**Ionisation energy and electron affinity of films that contain tin: calculated values**

Using the unnamed code and r2SCAN, we determined the ionisation energy and electron affinity of 10 films that contain tin. The table summarizes these results. All calculations used structures previously relaxed with PBEsol.

| crystal | crystal structure | film | ionisation energy (eV) | electron affinity (eV) |
|---|---|---|---|---|
| Ge3Sn(11-20) | P3m1 | 4.2 Å, H-capped | 5.52 | 2.692 |
| SiGe2Sn(11-20) | P3m1 | 6.2 Å, H-capped | 5.17 | 3.075 |
| Si2Ge3Sn(11-20) | P3m1 | 8.1 Å, H-capped | 4.68 | 3.272 |
| GeSn(11-20) | P3m1 | 8.6 Å, H-capped | 4.61 | 3.814 |
| Si3GeSn2C4(11-20) | R3m | 3.4 Å | 4.88 | 3.929 |
| Sn3Te2Se(10-10) | P-3m1 | 11.3 Å | 4.34 | 4.206 |
| CdSnSb2(11-20) | R3m | 9.3 Å | 4.72 | 4.517 |
| SiGeSnN4(100) | – | 14 Å, Sn at the surface | 5.03 | 4.905 |
| PtSnTe4(100) | C2/m | 5.5 Å | 5.17 | 4.939 |
| SnO2(001) | rutile | 8.0 Å | 6.76 | 5.646 |

Of the crystals listed, SnO2(001) had the largest electron affinity (5.646 eV) and Ge3Sn(11-20) the smallest (2.692 eV). Within this set of crystals, the electron affinity showed no clear dependence on the ionisation energy.